Computed maximum shift of a host atom and outward shift of the neighbours for a set of point defects in crystals that contain arsenic

This entry collects the maximum shift of a host atom and outward shift of the neighbours of 15 point defects in crystals that contain arsenic. The values are results of PBEsol calculations performed with the unnamed plane-wave code.

| crystal | crystal structure | defect | max. shift of a host atom (Å) | mean outward shift of neighbours (Å) |
|---|---|---|---|---|
| GaIn2As3 | Imm2 | In-on-Ga antisite, cell of 30 atoms | 0.150 | 0.1 |
| Al3In3Sb5As | Pmm2 | Sb-on-In antisite (site 3 of 3), cell of 24 atoms | 0.155 | 0.1 |
| NaMgAs | P4/nmm | Mg vacancy, cell of 47 atoms | 0.218 | 0.1 |
| Al5GaAs2P4 | P3m1 | Ga-on-P antisite (site 1 of 4), cell of 36 atoms | 0.103 | 0.1 |
| Al2Ga4AsP5 | Pmm2 | Ga-on-P antisite (site 2 of 5), cell of 48 atoms | 0.091 | 0.1 |
| NbAsP | C2/m | P-on-As antisite, cell of 36 atoms | 0.048 | 0.0 |
| In2CdSiAs4 | I-42m | Cd-on-In antisite, cell of 32 atoms | 0.035 | 0.0 |
| Ca2Al3As3 | P4mm | Ca vacancy (next to 8 Al and 4 As), cell of 31 atoms | 0.278 | -0.2 |
| GaAs | Cmc2_1 | As vacancy, +1% biaxial strain in the (10-10) plane, cell of 31 atoms | 0.781 | -0.2 |
| Ga7As3P4 | R3 | Ga vacancy (site 3 of 3), cell of 41 atoms | 0.215 | -0.2 |
| AlGa2InAs4 | P-4m2 | As vacancy (next to 2 Ga and 2 In), cell of 63 atoms | 0.574 | -0.2 |
| In4AsP3 | P3m1 | In vacancy (site 4 of 4), cell of 31 atoms | 0.461 | -0.3 |
| Ga7InAs8 | Cm | Ga vacancy (site 3 of 7), cell of 31 atoms | 0.403 | -0.3 |
| Al5SbAs3P | R3m | As vacancy (site 1 of 3), cell of 69 atoms | 0.795 | -0.4 |
| Ga3SbAs2 | P3m1 | Sb vacancy (site 1 of 2), cell of 47 atoms | 0.661 | -0.4 |

The maximum shift of a host atom ranges from 0.035 Å for the Cd-on-In antisite in In2CdSiAs4 to 0.795 Å for the As vacancy in Al5SbAs3P. Crystals with a larger maximum shift of a host atom tend, on the whole, to have a smaller outward shift of the neighbours. The tendency does not hold for the In-on-Ga antisite in GaIn2As3 and the Cd-on-In antisite in In2CdSiAs4. With a maximum shift of a host atom of 0.150 Å, the In-on-Ga antisite in GaIn2As3 lies above the Cd-on-In antisite in In2CdSiAs4 at 0.035 Å, yet the outward shift of the neighbours of the In-on-Ga antisite in GaIn2As3 is larger, with 0.1 Å against 0.0 Å. Although the maximum shift of a host atom of the Mg vacancy in NaMgAs (0.218 Å) is close to that of the Ga vacancy in Ga7As3P4 (0.215 Å), their outward shifts of the neighbours differ markedly: 0.1 Å against -0.2 Å. Of the crystals listed, 3 contain antimony. Their mean maximum shift of a host atom is 0.537 Å, compared with 0.280 Å for the others.